The table lists the maximum atomic spin moment, substitution energy and gap between filled and empty levels of 7 gold-doped crystals, calculated with HSE06 in the unnamed plane-wave code.

```
crystal,crystal structure,defect,max. spin moment of an atom (μB),substitution energy (eV),gap between filled and empty levels (eV)
BaSi2,Pnma,"Au-doped, cell of 48 atoms",0.1,0.9,0.5
Si2N2O,Cmc2_1,"Au-doped, cell of 40 atoms",0.3,11.0,1.7
BeSe,zinc blende,"Au-doped, cell of 54 atoms",0.2,3.5,0.0
TiO2,I4_1/amd,"Au-doped, cell of 30 atoms",0.4,12.4,1.7
ZnAg2SiO4,Pc,"Au-doped, cell of 32 atoms",0.3,4.8,1.2
Ge3N4,P6_3/m,"Au-doped, cell of 42 atoms",0.4,7.7,1.3
MnNiHO3,Cmc2_1,"Au-doped, cell of 24 atoms",3.5,5.1,3.3
```

There is a broad tendency for the gap between filled and empty levels and the substitution energy to rise together, with some exceptions. The tendency does not hold for Au-doped MnNiHO3 and Au-doped Si2N2O. Although Au-doped MnNiHO3 has a larger gap between filled and empty levels (3.3 eV, against 1.7 eV for Au-doped Si2N2O), its substitution energy of 5.1 eV is lower than the 11.0 eV of Au-doped Si2N2O. Averaged over the 4 crystals that contain oxygen, the substitution energy is 8.3 eV, compared with 4.0 eV for the others. All defects are taken as neutral. Their energies refer to exchange of atoms with the pure elements.